# Band gaps of crystals of two elements from calculation

Below are 8 crystals of two elements. Their band gaps come from vdW-DF2 calculations carried out in SIESTA. Unlike the other columns, the mean atomic mass comes directly from the formula, not from the calculations.

```json
[
  {"crystal": "CuO2 (Fd-3m)", "mean atomic mass (u)": 31.85, "band gap (eV)": 0.000},
  {"crystal": "FeO2 (Fd-3m)", "mean atomic mass (u)": 29.28, "band gap (eV)": 0.000},
  {"crystal": "TaCu (CsCl type)", "mean atomic mass (u)": 122.25, "band gap (eV)": 0.000},
  {"crystal": "Zr8O13 (R-3)", "mean atomic mass (u)": 44.66, "band gap (eV)": 0.572},
  {"crystal": "NiO2 (Fd-3m)", "mean atomic mass (u)": 30.23, "band gap (eV)": 1.051},
  {"crystal": "MgO (P4/mmm)", "mean atomic mass (u)": 20.15, "band gap (eV)": 1.559},
  {"crystal": "CS2 (rutile)", "mean atomic mass (u)": 25.38, "band gap (eV)": 2.687},
  {"crystal": "ScF3 (ReO3 type)", "mean atomic mass (u)": 25.49, "band gap (eV)": 5.917}
]
```

- Comparing any two crystals, the one with the larger band gap usually has the lower mean atomic mass.
- The tendency does not hold for Zr8O13 and FeO2. Although Zr8O13 has the larger band gap, 0.572 eV compared with 0.000 eV, its mean atomic mass of 44.66 u is higher than the 29.28 u of FeO2.
- ScF3 and MgO form a further exception: ScF3 has the larger band gap (5.917 eV against 1.559 eV), yet its mean atomic mass of 25.49 u is higher than the 20.15 u of MgO.
- Averaged over the 5 crystals that contain oxygen, the band gap is 0.636 eV. For the remaining crystals the mean is 2.868 eV.